The values in the following table are the band gaps of 18 crystals of two elements. I obtained them from LDA (VWN) calculations carried out in FLEUR. The structures used here had been relaxed beforehand with rVV10, not with the method of the calculations themselves. Of the quantities listed, only the mean atomic mass is not a calculated value, because it is given by the formula.

| crystal | structure | band gap (eV) | mean atomic mass (u) |
|---|---|---|---|
| GeSe | Pnma | 0.781 | 75.8 |
| WSe2 | P6_3/mmc | 0.932 | 113.9 |
| WS2 | P6_3/mmc | 0.932 | 82.7 |
| MgCl2 | CdI2 type | 4.960 | 31.7 |
| PtSe2 | CdI2 type | 0.000 | 117.7 |
| GeSe | R-3m | 0.000 | 75.8 |
| NiO | P4/nmm | 0.000 | 37.3 |
| PbS2 | R-3m | 0.000 | 90.4 |
| CoCl2 | R-3m | 0.000 | 43.3 |
| CdI2 | CdI2 type | 1.966 | 122.1 |
| MgO | P4/mmm | 1.746 | 20.2 |
| GeO | P4/nmm | 0.996 | 44.3 |
| AlN | P6_3/mmc | 1.809 | 20.5 |
| GeTe | Pnma | 0.592 | 100.1 |
| CoCl2 | CdI2 type | 0.000 | 43.3 |
| WTe2 | P6_3/mmc | 0.794 | 146.3 |
| Ge2Sn3 | R-3m | 0.000 | 100.3 |
| MoTe2 | P6_3/mmc | 0.693 | 117.0 |

A near match in band gap (0.781 eV for GeSe (Pnma), 0.794 eV for WTe2) does not bring a match in mean atomic mass, which is 75.8 u and 146.3 u respectively. The mean atomic mass does not follow the band gap in any clear way here.